Calculated formation energy, density of states near the Fermi level, density and mean nearest-neighbour distance, crystals of space group P-6m2

6 crystals of space group P-6m2, each with its formation energy, density of states near the Fermi level, density and mean nearest-neighbour distance. The numbers come from my r2SCAN+rVV10 calculations in VASP.

\begin{tabular}{lrrrr}
\hline
crystal & formation energy (eV/atom) & DOS within 0.2 eV of the Fermi level (states/eV per atom) & density (g/cm³) & mean nearest-neighbour distance (Å) \\
\hline
VMoP2Br2 & -0.1557 & 1.0 & 4.75 & 2.4845 \\
NbTeS & -0.8292 & 1.1 & 6.02 & 2.6532 \\
VMoP2Cl2 & -0.2146 & 0.8 & 4.51 & 2.4563 \\
Al2B2SbN3 & 2.0877 & 0.4 & 3.52 & 2.1450 \\
VMoP2F2 & -0.7707 & 0.7 & 4.88 & 2.3417 \\
VMoP2I2 & -0.1014 & 0.4 & 5.21 & 2.5406 \\
\hline
\end{tabular}

Crystals with a higher density of states near the Fermi level mostly have a lower formation energy. One exception: VMoP2Br2 has a higher density of states near the Fermi level than VMoP2F2, 1.0 states/eV per atom against 0.7 states/eV per atom, but its formation energy is higher, −0.1557 eV/atom against −0.7707 eV/atom. The formation energy ranges from −0.8292 eV/atom for NbTeS to 2.0877 eV/atom for Al2B2SbN3.